# Films with (001) faces: net spin moment per atom and density of states near the Fermi level

Here we have 8 films with (001) faces, and for each one the table lists the net spin moment per atom and density of states near the Fermi level, which we calculated with PBEsol in Quantum ESPRESSO. The structures weren't relaxed again. They had been relaxed with PBE before.

| crystal | crystal structure | film | net moment per atom (μB) | DOS within 0.2 eV of the Fermi level (states/eV per atom) |
|---|---|---|---|---|
| MnO(001) | rock salt | 13.3 Å | 2.41 | 0.38 |
| Mn3P2Te(001) | – | 9 Å, Te at the surface | 1.02 | 0.64 |
| MnP(001) | – | 9 Å, P at the surface | 0.91 | 0.64 |
| FeB(001) | Cmcm | 10.3 Å | 0.73 | 0.76 |
| Fe4Ni(001) | I4/mmm | 21.3 Å | 2.29 | 1.00 |
| Fe2NiW2(001) | – | 7 Å, W at the surface | 0.90 | 1.51 |
| Fe2NiRu2(001) | – | 7 Å, Ru at the surface | 1.41 | 1.66 |
| Mn2Fe2Ni(001) | – | 7 Å, Mn at the surface | 1.21 | 2.02 |

Among these crystals, MnO(001) has the largest net spin moment per atom, 2.41 μB, while FeB(001) has the smallest, 0.73 μB. If you try to match net spin moment per atom against density of states near the Fermi level, nothing systematic comes out here. Compare MnP(001) and Fe2NiW2(001). Their net spin moment per atom is nearly the same, 0.91 μB and 0.90 μB, but their density of states near the Fermi level differs clearly, 0.64 states/eV per atom against 1.51 states/eV per atom.